Crystals of space group C2/m: transverse speed of sound, Young's modulus, maximum zone-centre phonon frequency without LO shift and volume per atom

With MEAM in LAMMPS, we calculate the transverse speed of sound, Young's modulus, maximum zone-centre phonon frequency without LO shift and volume per atom of 6 crystals of space group C2/m and list them below.

```
crystal   transverse speed of sound (km/s)  Young's modulus (GPa)  max. phonon at Γ, no LO shift (cm⁻¹)  volume per atom (Å³)
NiPd                                 2.425                 166.72                                   245                  13.1
Ni3Pd2                               2.518                 173.65                                   243                  12.7
FeCo3                                2.983                 203.42                                   316                  11.3
Co7Cu                                3.024                 210.80                                   259                  11.2
MnFe6                                3.240                 211.53                                   284                  11.8
Fe2Co2Ni                             3.246                 233.98                                   437                  11.5
```

Ordering by Young's modulus and ordering by transverse speed of sound give the same sequence, without exception. The transverse speed of sound is highest for Fe2Co2Ni and lowest for NiPd: 3.246 km/s against 2.425 km/s. The mean transverse speed of sound comes to 3.156 km/s for the 3 crystals that contain iron, against 2.656 km/s for the rest.